The band gaps of 11 crystals that contain zinc are listed below. They were computed with VASP 6.6.1, using PBEsol. The column with the mean atomic mass is not a computed result. It is derived from the formula.

```json
[
  {"crystal": "ZnBr2", "structure": "fluorite", "band gap (eV)": 0.00, "mean atomic mass (u)": 75},
  {"crystal": "ZnSe", "structure": "I-4m2", "band gap (eV)": 1.19, "mean atomic mass (u)": 72},
  {"crystal": "MgZnBe5CdTe8", "structure": "P1", "band gap (eV)": 1.67, "mean atomic mass (u)": 79},
  {"crystal": "ZnBi3", "structure": "Cu3Au type", "band gap (eV)": 0.00, "mean atomic mass (u)": 173},
  {"crystal": "ZnS", "structure": "wurtzite", "band gap (eV)": 2.16, "mean atomic mass (u)": 49},
  {"crystal": "Zn7CdSe8", "structure": "F-43m", "band gap (eV)": 1.07, "mean atomic mass (u)": 75},
  {"crystal": "ZnS", "structure": "Pnma", "band gap (eV)": 2.24, "mean atomic mass (u)": 49},
  {"crystal": "ZnSe2", "structure": "Pbca", "band gap (eV)": 0.57, "mean atomic mass (u)": 74},
  {"crystal": "Zn2AsP3", "structure": "P-3m1", "band gap (eV)": 0.00, "mean atomic mass (u)": 50},
  {"crystal": "ZnCl2", "structure": "R-3m", "band gap (eV)": 4.16, "mean atomic mass (u)": 45},
  {"crystal": "ZnS", "structure": "P3m1", "band gap (eV)": 2.11, "mean atomic mass (u)": 49}
]
```

As a tendency, the mean atomic mass is lower in crystals whose band gap is larger. This does not hold for every pair. The tendency fails for MgZnBe5CdTe8 and Zn2AsP3. Of the two, MgZnBe5CdTe8 has the larger band gap, with 1.67 eV against 0.00 eV. But the mean atomic mass of MgZnBe5CdTe8 is higher: 79 u against 50 u.